The following table gives distance to the site's neighbours and substitution energy for each of 8 point defects in crystals that contain gallium, as calculated at the r2SCAN+D3(BJ) level in VASP.

```
crystal    crystal structure                      defect  mean distance to neighbours (Å)  substitution energy (eV)
GaIn3Se4                P3m1  Hg-doped, cell of 32 atoms                           2.7057                      1.11
Ga2TeSe                P-6m2  Sb-doped, cell of 32 atoms                           2.6014                      1.36
Ga4TeSe2S               P3m1  Hg-doped, cell of 32 atoms                           2.5845                      1.30
GaSe                   P-6m2  Fe-doped, cell of 32 atoms                           2.4250                      1.69
GaBP2                    R3m  Cd-doped, cell of 28 atoms                           2.3996                      2.01
Ga3InS4                 P3m1  As-doped, cell of 32 atoms                           2.3828                      1.98
Ga3Se2S                 P3m1  As-doped, cell of 36 atoms                           2.3780                      1.75
Ga2SeS                   R3m   P-doped, cell of 28 atoms                           2.3259                      1.77
```

Among these crystals, Cd-doped GaBP2 has the highest substitution energy (2.01 eV), while Hg-doped GaIn3Se4 has the lowest (1.11 eV). When the crystals are compared pairwise, the one with the higher substitution energy mostly has the smaller distance to the site's neighbours. Not every pair follows the rule. For Cd-doped GaBP2 the substitution energy is 2.01 eV and for As-doped Ga3Se2S it is 1.75 eV, yet the distance to the site's neighbours of Cd-doped GaBP2 (2.3996 Å) is larger than that of As-doped Ga3Se2S (2.3780 Å).

The defect energies are for neutral defects, with atoms exchanged with the pure elements.